A look at mean nearest-neighbour distance and band gap in crystals that contain fluorine

Here 10 crystals that contain fluorine are set side by side by their mean nearest-neighbour distance and band gap. Every value was computed with PBEsol using SIESTA.

```
crystal    structure  mean nearest-neighbour distance (Å)  band gap (eV)
HfZnF6         Fm-3m                                 1.99          6.661
Li2NbF6        P-31m                                 2.00          0.000
ZrPdF6           R-3                                 2.03          0.000
Na2AgF4         Cmmm                                 2.15          0.000
K2PtF4        I4/mmm                                 2.24          0.000
Li2ClF        P4/mmm                                 2.31          6.434
CaHF          P4_222                                 2.33          3.160
CaHF          P4/nmm                                 2.34          2.449
Cs2InAgF6      Fm-3m                                 2.35          1.817
Cs3NaF4        Pm-3m                                 2.88          4.432
```

At one end of the range stands Cs3NaF4, whose mean nearest-neighbour distance of 2.88 Å is the largest here. At the other end is HfZnF6, with 1.99 Å. No consistent relation between the band gap and the mean nearest-neighbour distance emerges from these values.